For 12 crystals of space group Cc, the density and mean nearest-neighbour distance were calculated with PET-MAD-S 1.6. The calculations were done in UPET. The table shows the results. The mean atomic mass follows from the formula alone. No calculation was needed for it.

| crystal | density (g/cm³) | mean nearest-neighbour distance (Å) | mean atomic mass (u) |
|---|---|---|---|
| RbAlPBr | 2.88 | 2.67 | 55.83 |
| GaIn2As3 | 5.49 | 2.52 | 87.35 |
| Ga2O3 | 4.70 | 1.85 | 37.49 |
| Ga2S3 | 3.57 | 2.25 | 47.13 |
| TiWO5 | 6.50 | 1.80 | 44.53 |
| Li2GeSeS2 | 2.97 | 2.29 | 38.27 |
| AlAgSeS | 4.47 | 2.37 | 61.47 |
| Ga2Te3 | 5.44 | 2.61 | 104.45 |
| Ga2Se3 | 4.96 | 2.39 | 75.27 |
| YAlGaN3 | 4.92 | 1.96 | 37.94 |
| Cs3La3Si2I4 | 4.33 | 3.23 | 114.94 |
| AlGa2N3 | 5.22 | 1.91 | 34.74 |

Most crystals with a higher mean atomic mass also show a larger mean nearest-neighbour distance. This does not have to hold for every pair. One exception can be seen when GaIn2As3 is compared with RbAlPBr. GaIn2As3 has the higher mean atomic mass, 87.35 u against 55.83 u. But its mean nearest-neighbour distance is smaller, 2.52 Å against 2.67 Å.